### Volume per atom, maximum zone-centre phonon frequency without LO shift, Young's modulus and minimum optical phonon frequency computed for crystals of space group Imma

Below are volume per atom, maximum zone-centre phonon frequency without LO shift, Young's modulus and minimum optical phonon frequency of 8 crystals of space group Imma. All values were calculated in UPET 0.3.1 with PET-OMat-S.

| crystal | volume per atom (Å³) | max. phonon at Γ, no LO shift (cm⁻¹) | Young's modulus (GPa) | min. optical phonon at Γ (cm⁻¹) |
|---|---|---|---|---|
| CaTi2S4 | 21.49 | 384.90 | 80 | 62 |
| LuCoRh | 15.95 | 268.13 | 126 | 85 |
| ZnSnH6 | 14.87 | 1581.09 | 44 | -78 |
| ZnGeH6 | 12.82 | 1592.21 | 44 | -331 |
| TiMoN | 12.15 | 587.20 | 242 | 128 |
| ZnSiH6 | 12.06 | 1898.93 | 40 | 57 |
| MnFeAgO4 | 11.98 | 600.69 | 106 | 85 |
| FePdB2 | 9.23 | 729.93 | 237 | 95 |

Crystals with a higher Young's modulus mostly have a higher minimum optical phonon frequency. ZnGeH6 is an exception: its Young's modulus is higher than that of ZnSiH6 (44 GPa against 40 GPa), yet its minimum optical phonon frequency is lower (-331 cm⁻¹ against 57 cm⁻¹). A negative phonon frequency in the table marks an imaginary mode, which means that the structure is not stable as given.